We calculated lattice parameter a and density for 10 crystals with the cubic perovskite structure that contain oxygen with PET-OMat-S+D3(BJ) in UPET 0.3.1, and the results are collected in the table below. The mean atomic mass in the table is not a calculated result. It follows directly from the formula.

| crystal | a (Å) | mean atomic mass (u) | density (g/cm³) |
|---|---|---|---|
| AlBiO3 | 3.7615 | 57 | 8.86 |
| KNbO3 | 4.0329 | 36 | 4.56 |
| CaHfO3 | 4.0796 | 53 | 6.52 |
| SrSnO3 | 4.0870 | 51 | 6.19 |
| SrZrO3 | 4.1500 | 45 | 5.27 |
| SrTiO3 | 3.9161 | 37 | 5.07 |
| BaZrO3 | 4.2106 | 55 | 6.15 |
| PbTiO3 | 3.9440 | 61 | 8.20 |
| CaTiO3 | 3.8620 | 27 | 3.92 |
| BaTiO3 | 4.0066 | 47 | 6.02 |

Knowing the mean atomic mass of a crystal here tells you little about its lattice parameter a.